This table lists elastic constant C11 and elastic constant C13 for 8 crystals that contain indium. All values were calculated with revPBE+D3(BJ) in CP2K.

| crystal | structure | C11 (GPa) | C13 (GPa) |
|---|---|---|---|
| AlInO3 | R32 | 342.67 | 111.7 |
| InN | wurtzite | 199.27 | 82.5 |
| AlIn2As3 | P3m1 | 108.22 | 35.7 |
| InAlSb2 | P-4m2 | 89.13 | 39.0 |
| In2SbP | R3m | 85.65 | 30.8 |
| AlIn2Sb3 | P3m1 | 82.61 | 27.5 |
| InSe | P6_3/mmc | 64.88 | 16.3 |
| InTe | P6_3/mmc | 53.71 | 13.0 |

A higher elastic constant C11 tends to go with a higher elastic constant C13. AlIn2As3 and InAlSb2 run against this tendency. The elastic constant C11 of AlIn2As3 is higher, at 108.22 GPa against 89.13 GPa. Yet its elastic constant C13 is lower, at 35.7 GPa against 39.0 GPa. The elastic constant C11 ranges from 53.71 GPa for InTe to 342.67 GPa for AlInO3.